For 8 crystals that contain tantalum, we calculated the formation energy and mean nearest-neighbour distance with PW91, using GPAW 26.7.0, and the results are collected in the table below. Unlike the other columns, the mean atomic mass comes from the formula rather than from the calculations.

```json
[
  {"crystal": "TaGa", "structure": "P4/mmm", "formation energy (eV/atom)": -0.09, "mean atomic mass (u)": 125.34, "mean nearest-neighbour distance (Å)": 2.85},
  {"crystal": "TaN", "structure": "WC type", "formation energy (eV/atom)": -1.17, "mean atomic mass (u)": 97.48, "mean nearest-neighbour distance (Å)": 2.24},
  {"crystal": "TaWC2", "structure": "P4/mmm", "formation energy (eV/atom)": -0.23, "mean atomic mass (u)": 97.20, "mean nearest-neighbour distance (Å)": 2.21},
  {"crystal": "TaNbP2", "structure": "Imm2", "formation energy (eV/atom)": -1.00, "mean atomic mass (u)": 83.95, "mean nearest-neighbour distance (Å)": 2.54},
  {"crystal": "ZrTaB2", "structure": "P4/mmm", "formation energy (eV/atom)": -0.55, "mean atomic mass (u)": 73.45, "mean nearest-neighbour distance (Å)": 2.36},
  {"crystal": "TaSiGeC", "structure": "R3m", "formation energy (eV/atom)": 0.29, "mean atomic mass (u)": 73.42, "mean nearest-neighbour distance (Å)": 2.07},
  {"crystal": "TaSiC2", "structure": "P6_3mc", "formation energy (eV/atom)": 0.06, "mean atomic mass (u)": 58.26, "mean nearest-neighbour distance (Å)": 1.97},
  {"crystal": "Li2TaNbO6", "structure": "R3", "formation energy (eV/atom)": -2.67, "mean atomic mass (u)": 38.37, "mean nearest-neighbour distance (Å)": 1.96}
]
```

The mean atomic mass and the mean nearest-neighbour distance largely move together, so a higher mean atomic mass mostly comes with a larger mean nearest-neighbour distance. Compare TaN with TaNbP2. The mean atomic mass is higher for TaN (97.48 u against 83.95 u), but the mean nearest-neighbour distance of TaN is smaller (2.24 Å against 2.54 Å). Among these crystals, TaGa has the largest mean nearest-neighbour distance at 2.85 Å, while Li2TaNbO6 has the smallest at 1.96 Å.